For 12 crystals of space group Pm-3m the elastic constant C11, Debye temperature and shear modulus were computed with SevenNet-0, using SevenNet, and the results are listed below.

```
crystal	C11 (GPa)	elastic Debye temperature (K)	shear modulus (GPa)
Ba3SiS	65.19	180	13
Cr3GaN	370.85	406	52
Zr3HfN4	471.52	495	101
Sc3TiN4	360.01	705	100
Ba3InO	61.74	175	15
Eu3GaO	104.01	218	27
Ca3InO	82.48	336	30
Hf3AlC	239.50	264	45
Ta3VC4	618.79	477	123
Ca4Te3Se	82.91	243	22
Lu3InS4	166.35	191	19
Sr3InO	71.66	244	23
```

Looking at the elastic constant C11, the range runs from 61.74 GPa for Ba3InO up to 618.79 GPa for Ta3VC4. If you compare shear moduli and elastic constants C11, the crystals with the higher shear moduli mostly also have the higher elastic constants C11. Ca3InO goes against this. Its shear modulus is higher than that of Lu3InS4 (30 GPa against 19 GPa), yet its elastic constant C11 is lower (82.48 GPa against 166.35 GPa). Averaged over the 3 entries that contain nitrogen, the elastic constant C11 is 400.79 GPa, compared with 165.85 GPa for the remaining ones. Going down the group in the series Ca3InO 82.48 GPa, Sr3InO 71.66 GPa, Ba3InO 61.74 GPa, the elastic constant C11 falls at every step.